**Calculated density, formation energy and volume per atom of crystals of space group Amm2**

We calculated the density, formation energy and volume per atom of 16 crystals of space group Amm2 with r2SCAN, using the unnamed code, and collected the results in the table below. No calculation was needed for the mean atomic mass. It is fixed by each formula.

```
crystal	density (g/cm³)	formation energy (eV/atom)	mean atomic mass (u)	volume per atom (Å³)
Sr2ZrPbO6	6.413	-2.686	57.0	14.8
K2TiMoO6	4.134	-2.505	31.8	12.8
WSnO5	6.518	-1.936	54.6	13.9
MgZnCd2O4	5.662	-1.679	47.3	13.9
Hf2TiTaN2	12.067	-1.275	102.3	14.1
Sr2Ni2S5O	4.170	-1.123	46.9	18.7
Zr2Ti2SiGe	5.793	-0.695	63.1	18.1
Hf2Co4Si3Ge	9.335	-0.610	75.0	13.3
Y3Mg3AgAu2	6.850	-0.354	93.5	22.7
MgZr2In2CdNi4	7.718	-0.264	78.4	16.9
VWSi2Ge2	8.684	-0.145	72.7	13.9
Y3Mg3CuAg2	5.021	-0.072	68.8	22.7
NiCu2Sn	9.404	-0.023	76.1	13.4
Si5Sn	3.222	0.103	43.2	22.3
Si5C	2.527	0.296	25.4	16.7
SiGe3SnPb2C	6.648	0.466	98.9	24.7
```

By density, Hf2TiTaN2 comes out on top with 12.067 g/cm³ and Si5C at the bottom with 2.527 g/cm³. Ordering the crystals by rising density puts them roughly in order of rising mean atomic mass too. Hf2Co4Si3Ge and SiGe3SnPb2C go against this. Hf2Co4Si3Ge has the higher density (9.335 g/cm³ against 6.648 g/cm³), yet its mean atomic mass is lower (75.0 u against 98.9 u). More room per atom makes SiGe3SnPb2C the less dense crystal, even though its atoms are heavier than those of Hf2Co4Si3Ge. Each takes up 24.7 Å³, compared with 13.3 Å³ in Hf2Co4Si3Ge. The density of WSnO5 (6.518 g/cm³) is close to that of SiGe3SnPb2C (6.648 g/cm³). Their mean atomic mass, however, differs clearly, at 54.6 u against 98.9 u.